## A table of crystals that contain germanium with their minimum direct gaps

The table lists 9 crystals that contain germanium with their minimum direct gaps, calculated with WC in SIESTA. The geometries come from an earlier relaxation with PBEsol. The formula alone fixes the mean atomic mass, so this column is not a calculated result.

```
crystal                mean atomic mass (u)  minimum direct gap (eV)
Ge6TeSe3S2 (P1)                          72                      0.2
Si4GeSn (Imm2)                           51                      0.3
K2GeAs2 (Ibam)                           60                      0.9
Ge2Se3S (C2)                             69                      1.7
ZrPtGe (half-Heusler)                   120                      1.9
SiGe3O8 (P2)                             31                      2.3
Si3Ge3N8 (Cc)                            30                      3.4
Li8GeO6 (P6_3cm)                         15                      3.6
Mg4SiGeO8 (P3m1)                         23                      3.9
```

Comparing any two crystals, the one with the larger minimum direct gap usually has the lower mean atomic mass. ZrPtGe and Si4GeSn go against this tendency: ZrPtGe has the larger minimum direct gap (1.9 eV against 0.3 eV), yet its mean atomic mass, 120 u, is higher than that of Si4GeSn, 51 u. Of the crystals listed, 3 contain oxygen. Their mean minimum direct gap is 3.3 eV, compared with 1.4 eV for the others. Mg4SiGeO8 has the largest minimum direct gap in the table, 3.9 eV, and Ge6TeSe3S2 the smallest, 0.2 eV.